Crystals of three elements: band gaps

We calculate the band gaps of 9 crystals of three elements with SCAN, running VASP, and collect the results in this table. A prior relaxation with PBE+D3(BJ) provides the crystal structures for these calculations. The mean atomic mass does not come from the calculations. It follows directly from the formula.

```
crystal    structure  mean atomic mass (u)  band gap (eV)
VTeSe           P3m1                  85.8           0.00
Ga2SeS          P3m1                  62.6           1.45
NiPS3           C2/m                  37.2           1.60
NbWS4          P-6m2                  67.5           0.00
WMo3Te8           Pm                 124.4           0.00
Mo2SeS3           Pm                  61.2           0.83
HfTi4Se10      P-3m1                  77.3           0.00
SiPbN2          P3m1                  65.8           0.94
Mo4Se5S3          Pm                  72.9           0.86
```

For the 5 crystals that contain sulfur, the band gap averages 0.95 eV, compared with 0.23 eV for the rest. As a rule, though not without exceptions, the mean atomic mass is lower where the band gap is larger. Compare SiPbN2 with Mo2SeS3: SiPbN2 has a larger band gap (0.94 eV against 0.83 eV), and still its mean atomic mass is higher (65.8 u against 61.2 u).